### Table of maximum atomic spin moment and band gap, crystals of four elements

The table below lists maximum atomic spin moment and band gap for 7 crystals of four elements. All values were calculated with optB88-vdW in SIESTA. Geometry relaxation was done with a different method, r2SCAN, before these calculations.

| crystal | structure | max. spin moment of an atom (μB) | band gap (eV) |
|---|---|---|---|
| LiLaRu2O6 | Imm2 | 0.77 | 0.000 |
| NaLaRu2O6 | Imm2 | 1.09 | 0.000 |
| KLaRu2O6 | Imm2 | 1.17 | 0.000 |
| MnTl4SnF12 | R-3m | 2.64 | 2.121 |
| CaMn2Si4O12 | C2 | 3.58 | 0.326 |
| NaFeSn2O6 | C2/c | 4.02 | 0.476 |
| CaFe2Si4O12 | C2 | 4.03 | 0.737 |

Crystals with a larger band gap mostly have a larger maximum atomic spin moment as well. Compare MnTl4SnF12 and NaFeSn2O6. Band gap: 2.121 eV and 0.476 eV. Maximum atomic spin moment: 2.64 μB and 4.02 μB. So MnTl4SnF12 has the larger band gap but the smaller maximum atomic spin moment.